### Calculated longitudinal speed of sound and lattice parameter a of crystals of the CsCl type

The table below lists the longitudinal speed of sound and lattice parameter a of 15 crystals of the CsCl type, calculated with PBE in VASP 6.6.1. No calculation is behind the mean atomic mass. It is fixed by the formula.

| crystal | longitudinal speed of sound (km/s) | a (Å) | mean atomic mass (u) |
|---|---|---|---|
| BeNi | 6.947 | 2.61 | 33.85 |
| LaMg | 3.794 | 3.97 | 81.61 |
| YAg | 3.914 | 3.64 | 98.39 |
| AlRh | 6.318 | 3.00 | 64.95 |
| TaMo | 4.956 | 3.23 | 138.45 |
| TlI | 1.900 | 4.29 | 165.64 |
| NiB | 7.074 | 2.52 | 34.75 |
| SrCd | 2.972 | 4.07 | 100.02 |
| LiPt | 3.643 | 2.95 | 101.01 |
| MnRu | 6.029 | 2.99 | 78.00 |
| RuSi | 6.808 | 2.94 | 64.58 |
| MnRh | 5.622 | 3.03 | 78.92 |
| InPd | 3.845 | 3.31 | 110.62 |
| LiPb | 2.489 | 3.56 | 107.07 |
| LaHg | 2.763 | 3.91 | 169.75 |

- Of all entries, NiB has the highest longitudinal speed of sound at 7.074 km/s, while TlI has the lowest at 1.900 km/s.
- As a general tendency, a higher longitudinal speed of sound goes with a lower mean atomic mass in this table.
- Against the tendency, TaMo shows a higher longitudinal speed of sound than SrCd (4.956 km/s vs. 2.972 km/s), while its mean atomic mass is higher (138.45 u vs. 100.02 u).
- The same break in the pattern appears for InPd and LiPt. InPd's longitudinal speed of sound is higher, at 3.845 km/s against 3.643 km/s, whereas InPd's mean atomic mass is higher, at 110.62 u against 101.01 u.